A comparison of work function and density of states near the Fermi level across films that contain titanium

Listed below are 20 films that contain titanium, each with its work function and density of states near the Fermi level, all calculated with PBE as implemented in GPAW 26.7.0. Relaxation of the crystal structures was carried out in advance with LDA.

\begin{tabular}{lrrrr}
\hline
crystal & crystal structure & film & work function (eV) & DOS within 0.2 eV of the Fermi level (states/eV per atom) \\
\hline
HfTiN2(110) & P4/mmm & 8.7 Å & 2.2 & 0.4 \\
TiN(001) & rock salt & 18.8 Å & 2.8 & 0.4 \\
ZrTiN(100) & Pmn2\_1 & 6.3 Å & 3.0 & 1.0 \\
Ti4Si3C(001) & – & 10 Å, C at the surface & 3.2 & 0.7 \\
Zr2Ti3Si5(010) & – & 10 Å, Zr at the surface & 3.2 & 0.7 \\
Hf2Ti3Si5(010) & – & 10 Å, Hf at the surface & 3.4 & 0.6 \\
Ti3MoN2(100) & Imm2 & 8.2 Å & 3.5 & 0.7 \\
TiS(11-20) & WC type & 6.4 Å & 3.6 & 0.9 \\
TiSi(010) & Cmmm & 10.2 Å & 3.7 & 0.7 \\
TiSi2(100) & Fddd & 5.9 Å & 3.8 & 0.7 \\
TiB(001) & Pnma & 4.5 Å & 3.9 & 1.0 \\
Ti4Nb(10-10) & – & 13 Å, Nb at the surface & 4.0 & 1.4 \\
Ti4Ta(10-10) & – & 13 Å, Ta at the surface & 4.1 & 1.3 \\
Ti3Mo2Si5(010) & – & 10 Å, Mo at the surface & 4.2 & 0.9 \\
TiTaAl4(010) & Amm2 & 5.8 Å & 4.3 & 0.6 \\
Ti4Al(10-10) & – & 13 Å, Al at the surface & 4.6 & 1.0 \\
TiAl2Ru3(110) & – & 12 Å, Ti at the surface & 4.7 & 0.6 \\
TiTaW2(010) & Cmm2 & 9.0 Å & 4.7 & 1.2 \\
TiAu4(110) & I4/m & 13.6 Å & 5.0 & 0.5 \\
TiIrO4(100) & Cmmm & 9.5 Å & 5.8 & 0.6 \\
\hline
\end{tabular}

- Within this set, the largest work function belongs to TiIrO4(100) (5.8 eV), while the smallest work function is found for HfTiN2(110) (2.2 eV).
- In these data, knowledge of the density of states near the Fermi level gives little indication of the work function.
- A mean work function of 2.9 eV is found for the 4 crystals that contain nitrogen, as against 4.1 eV for the rest of the table.